# Point defects in crystals that contain silver: defect formation energy, maximum shift of a host atom and outward shift of the neighbours

The rows hold 6 point defects in crystals that contain silver. Their defect formation energy, maximum shift of a host atom and outward shift of the neighbours are calculated values, obtained with r2SCAN+D3(BJ) in the unnamed plane-wave code.

| crystal | crystal structure | defect | defect formation energy (eV) | max. shift of a host atom (Å) | mean outward shift of neighbours (Å) |
|---|---|---|---|---|---|
| Cu3AgO2 | R-3m | Ag-on-Cu antisite, cell of 24 atoms | 0.6 | 0.242 | 0.2 |
| In4CuAg | I422 | In-on-Cu antisite, cell of 24 atoms | 0.4 | 0.149 | 0.1 |
| Mg4Ag3Au | Im-3m | Mg-on-Ag antisite, cell of 64 atoms | 0.5 | 0.142 | 0.1 |
| Nb3Ag | P2/m | Ag vacancy, cell of 31 atoms | 2.5 | 0.191 | 0.0 |
| BaAgBi | P6_3/mmc | Ba vacancy, cell of 23 atoms | 4.4 | 0.086 | 0.0 |
| AgCNO | Cmcm | N-on-C antisite, cell of 32 atoms | 1.3 | 0.764 | -0.6 |

Across these rows, maximum shift of a host atom and outward shift of the neighbours vary without a clear pattern. The maximum shift of a host atom ranges from 0.086 Å for the Ba vacancy in BaAgBi to 0.764 Å for the N-on-C antisite in AgCNO.